# Computed values for point defects in crystals that contain oxygen: maximum atomic spin moment and gap between filled and empty levels

For each of 13 point defects in crystals that contain oxygen, the table gives the maximum atomic spin moment and gap between filled and empty levels as calculated with TPSS in VASP 6.6.1. The geometries were taken from an earlier relaxation with r2SCAN.

```
crystal,crystal structure,defect,max. spin moment of an atom (μB),gap between filled and empty levels (eV)
HfSiO4,I4_1/amd,25% Na,0.42,0.000
ZnSnO3,R32,"Sn vacancy, cell of 39 atoms",0.34,0.000
SrRu2O6,P-31m,"Ir-doped, cell of 27 atoms",0.31,0.000
MnAgPO4,P-1,"Si-doped, cell of 28 atoms",4.43,0.000
ZrHfGe2O8,I-4,"In-doped, cell of 24 atoms",0.10,0.000
Si3SnO8,Immm,"Si vacancy (site 1 of 2), cell of 35 atoms",0.50,0.000
Al2SiO5,P-1,"Cd-doped, cell of 32 atoms",0.21,0.184
SiGeO4,Cmmm,"Ta-doped, cell of 24 atoms",0.70,0.196
TaInO4,P2/c,"Re-doped, cell of 24 atoms",1.49,0.417
BeO,wurtzite,"middle pair of P dopants, cell of 32 atoms",0.34,0.774
YTaO4,P2/c,12.5% N,0.52,0.848
GeO2,rutile,"N-doped, cell of 24 atoms",0.59,1.159
Ta2O5,C2/c,"Ta vacancy, cell of 27 atoms",0.35,1.365
```

For the 3 crystals that contain tantalum, the gap between filled and empty levels averages 0.877 eV. The remaining entries average 0.231 eV. Judged from this table, gap between filled and empty levels and maximum atomic spin moment are not related in any obvious manner.